The values in the following table, the band gaps of 6 crystals of space group Cm, were obtained from optB88-vdW calculations in VASP. The calculations use crystal structures that had already been relaxed with another method, r2SCAN+D3(BJ). Only the mean atomic mass is not a calculated result. It is obtained from the formula.

| crystal | band gap (eV) | mean atomic mass (u) |
|---|---|---|
| NaTi2HO5 | 0.2 | 22.2 |
| NbMoS4 | 0.0 | 52.8 |
| W2Se3S | 1.0 | 106.1 |
| NaHf2HO5 | 3.0 | 51.2 |
| Ta2WMoS8 | 0.0 | 74.8 |
| TaMoS4 | 0.0 | 67.5 |

In this table, the mean atomic mass and the band gap show no clear relation to each other. Averaged over the 3 crystals that contain molybdenum, the band gap comes to 0.0 eV. For the remaining crystals the mean is 1.4 eV.